Calculated quantities: band gaps. Set: 10 crystals that contain gallium. Method: HSE06. Program: VASP. The geometries are those obtained from an earlier relaxation with PBE+D3(BJ). The mean atomic mass follows from the chemical formula and is therefore not an output of the calculations.

```
crystal        structure  band gap (eV)  mean atomic mass (u)
Ga6In6TeSe5S6       P31m          1.353                  75.9
Ga2Tl2TeSe3         P3m1          0.182                 114.1
ScGaO3              P3m1          3.323                  32.5
GaSe              P6_3mc          1.673                  74.3
GaInSe2            P-3m1          1.223                  85.6
GaIn3Te2Se2         P3m1          0.879                 103.4
AlGa3B2N6          P-6m2          2.777                  28.5
Ga3InTeSe3          P3m1          0.603                  86.1
Ga2TeS             P-6m2          0.680                  74.8
TaGaAs2Br2            Pm          0.754                  93.4
```

The largest value of band gap is found for ScGaO3, the smallest for Ga2Tl2TeSe3. The two values are 3.323 eV and 0.182 eV. In general, where the mean atomic mass is higher, the band gap is smaller. The tendency does not hold for GaInSe2 compared with Ga2TeS. Although the mean atomic mass of GaInSe2 is higher (85.6 u against 74.8 u), its band gap, 1.223 eV, is larger than the 0.680 eV of Ga2TeS.